# A table of minimum direct gap, mean nearest-neighbour distance and ionisation energy for films that contain oxygen

Below you will find 15 films that contain oxygen, together with their minimum direct gap, mean nearest-neighbour distance and ionisation energy. These numbers were calculated using the unnamed code and r2SCAN.

| crystal | crystal structure | film | minimum direct gap (eV) | mean nearest-neighbour distance (Å) | ionisation energy (eV) |
|---|---|---|---|---|---|
| SrO2(100) | Cmcm | 10.3 Å | 3.006 | 1.8196 | 4.25 |
| Cu2O(111) | Pn-3m | 9.8 Å | 0.717 | 1.8323 | 4.81 |
| SnSiO4(010) | Cmmm | 6.5 Å | 2.394 | 1.8388 | 7.84 |
| TiO2(110) | P4_2/mnm | 13.0 Å | 2.484 | 1.8646 | 7.71 |
| CuScO2(11-20) | R-3m | 9.6 Å | 2.586 | 1.8720 | 4.28 |
| BaRu2O6(11-20) | P-31m | 5.3 Å | 0.441 | 1.8966 | 5.16 |
| AlInO3(11-20) | R3c | 5.2 Å | 2.176 | 1.9059 | 6.62 |
| MgO(11-20) | wurtzite | 8.3 Å | 3.713 | 1.9293 | 5.81 |
| Y2ZnNiO6(11-20) | R-3 | 8.1 Å | 0.704 | 1.9405 | 6.54 |
| Sc2O3(11-20) | P-3m1 | 10.1 Å | 3.531 | 2.0221 | 5.06 |
| ZrO2(010) | Pca2_1 | 10.2 Å | 3.905 | 2.0657 | 7.33 |
| CaZnO2(11-20) | R-3m | 6.4 Å | 1.980 | 2.0833 | 4.25 |
| La2MgHfO6(11-20) | R-3 | 8.6 Å | 4.172 | 2.0835 | 5.97 |
| Mg4ZnO5(010) | Immm | 6.3 Å | 3.284 | 2.0945 | 5.06 |
| Pb3O4(100) | Pbam | 6.8 Å | 2.210 | 2.2110 | 6.42 |

There is no clear link between the mean nearest-neighbour distance and the ionisation energy among these crystals. BaRu2O6(11-20) and AlInO3(11-20) have nearly the same mean nearest-neighbour distance (1.8966 Å and 1.9059 Å), but their ionisation energy differs clearly: 5.16 eV against 6.62 eV.